Listed below are minimum direct gap and interlayer binding energy of 12 sheets that contain selenium. All values were calculated with LDA using GPAW 26.7.0.

```
crystal,form,minimum direct gap (eV),binding energy of the two layers (J/m²)
Ga2SeS,"parallel, S over Ga",1.80,0.1440
In2SeS,"parallel, S over a hollow",1.24,0.1620
HfSeS,"parallel, S over S",1.38,0.2062
GaInSe2,"turned 180°, Se over a hollow",1.11,0.1577
Sb2TeSe2,"turned 180°, Se over Se",0.38,0.2636
WSeS,"parallel, S over Se",1.25,0.0799
WTeSe,"turned 180°, Se over a hollow",1.04,0.1562
GeSe,"turned 180°, Ge over Ge",1.53,0.2380
WSe2,"parallel, Se over a hollow",1.67,0.2008
MoSe2,"turned 180°, Se over Se",1.63,0.0911
BiAsTeSe2,"parallel, Te over Se",0.69,0.1252
GaSe,"turned 180°, Se over a hollow",1.58,0.1436
```

No clear link between minimum direct gap and interlayer binding energy appears here. The minimum direct gap hardly separates In2SeS (1.24 eV) from WSeS (1.25 eV). Their interlayer binding energies, 0.1620 J/m² and 0.0799 J/m², are clearly apart.